**The surface energy and electron affinity of films with (11-20) faces, calculated**

Listed below are 8 films with (11-20) faces with their surface energy and electron affinity. All values were calculated with r2SCAN, using the unnamed code.

```
crystal             crystal structure    film  surface energy (J/m²)  electron affinity (eV)
LiSbO3(11-20)                     R-3  10.4 Å                   1.45                   4.761
LiNbO3(11-20)                     R3c   7.8 Å                   1.30                   4.131
AlGaBAs3(11-20)                  P3m1   7.7 Å                   0.60                   4.264
Al3InBAs5(11-20)                  R3m   7.9 Å                   0.56                   4.080
Mg4Se3S(11-20)                  P-6m2   4.5 Å                   0.47                   2.904
Zn2Cd3Se2S3(11-20)                R3m   8.1 Å                   0.38                   3.985
RbBrO3(11-20)                     R3m   9.2 Å                   0.22                   2.219
KBrO3(11-20)                      R3m  14.8 Å                   0.20                   2.246
```

The surface energy and the electron affinity broadly rise together in this table. LiNbO3(11-20) goes against this. Its surface energy is higher than that of AlGaBAs3(11-20) (1.30 J/m² against 0.60 J/m²), yet its electron affinity is smaller (4.131 eV against 4.264 eV). At the top of the range in electron affinity stands LiSbO3(11-20), with 4.761 eV. At the bottom stands RbBrO3(11-20), with 2.219 eV.